Below are 15 point defects in crystals that contain sulfur with their maximum atomic spin moment and maximum gap near the Fermi level. I computed every value in VASP at the HSE06 level. The structures used here had already been relaxed with PBEsol.

```
crystal,crystal structure,defect,max. spin moment of an atom (μB),max. gap near the Fermi level (eV)
LiCSN,P6_3mc,"Zn-doped, cell of 32 atoms",0.31,3.4
CaSO4,P6_222,"S vacancy, cell of 35 atoms",0.84,3.0
GaS,–,"Si-doped, sheet, cell of 36 atoms",0.04,2.7
HfS2,–,"S vacancy, sheet, cell of 35 atoms",0.00,2.0
AlAgS2,P3m1,5.56% P,0.21,1.9
LiHS,Pmc2_1,25% Mn,4.02,1.8
Al2CdS4,spinel,6.25% As,0.31,1.7
AlInS3,R3c,"Ti-doped, cell of 30 atoms",0.75,1.6
NaS,P6_3/mmc,"P-doped, +1% biaxial strain in the (0001) plane, cell of 32 atoms",0.28,1.3
CdS,wurtzite,5.56% Sb,0.33,1.2
MoTeS,–,"Bi-doped, sheet, cell of 36 atoms",0.08,1.1
Bi2S3,–,"8.33% P, sheet",0.20,1.1
MoSeS,–,"N-doped, sheet, cell of 36 atoms",0.24,0.9
TiS2,–,"S vacancy, sheet, cell of 47 atoms",0.15,0.6
Cd2SeS,P3m1,"Bi-doped, cell of 36 atoms",0.42,0.4
```

The maximum gap near the Fermi level and the maximum atomic spin moment appear unrelated in this set of crystals.